Calculated bulk modulus, minimum optical phonon frequency, longitudinal speed of sound and volume per atom for crystals of space group Pm

This table reports calculated bulk modulus, minimum optical phonon frequency, longitudinal speed of sound and volume per atom for 17 crystals of space group Pm. The calculations used MACE-MPA-0 in MACE.

| crystal | bulk modulus (GPa) | min. optical phonon at Γ (cm⁻¹) | longitudinal speed of sound (km/s) | volume per atom (Å³) |
|---|---|---|---|---|
| TiPt7Si8 | 179 | 38 | 4.86 | 15.230 |
| Hf2GeN4 | 92 | 65 | 4.29 | 14.956 |
| Pt4Si3Ge | 182 | 22 | 4.59 | 15.569 |
| Ni3IrSi4 | 169 | 107 | 5.86 | 12.768 |
| TiAl3N4 | 166 | 175 | 8.93 | 11.038 |
| Mg2In2HgPb | 35 | 16 | 2.39 | 25.425 |
| NiPt5SiGe2 | 176 | 41 | 3.85 | 14.931 |
| Pd4Si3Ge | 134 | 79 | 5.09 | 15.101 |
| NiAu2PtSi4 | 94 | 34 | 3.66 | 16.560 |
| Fe5Ni4Pt3 | 190 | 74 | 5.00 | 12.784 |
| Nb3V3S8 | 71 | 71 | 5.50 | 18.273 |
| Al2Ga2SbAs3 | 64 | 60 | 4.81 | 24.846 |
| AlGa2As2P | 77 | 64 | 5.49 | 22.597 |
| NiPt3Si4 | 179 | 47 | 5.03 | 14.487 |
| Ni4CuAg7Sn4 | 83 | 31 | 3.42 | 16.903 |
| TiSbTe2Se2 | 14 | 46 | 2.13 | 30.779 |
| VCo3Ni2SiGe2 | 178 | 47 | 5.53 | 11.928 |

In most cases, the bulk modulus is lower where the volume per atom is larger. Pt4Si3Ge and TiAl3N4 run counter to this trend. The volume per atom is 15.569 Å³ for Pt4Si3Ge and 11.038 Å³ for TiAl3N4, whereas the bulk modulus is 182 GPa and 166 GPa, so that the bulk modulus of Pt4Si3Ge is higher despite its larger volume per atom. For the 8 crystals that contain silicon, the bulk modulus averages 161 GPa. The other crystals average 88 GPa. The bulk modulus of Fe5Ni4Pt3, 190 GPa, is the highest bulk modulus in the set. At the other end lies TiSbTe2Se2, with 14 GPa. Hf2GeN4 and NiPt5SiGe2 have nearly the same volume per atom (14.956 Å³ and 14.931 Å³), but their bulk modulus differs clearly: 92 GPa against 176 GPa.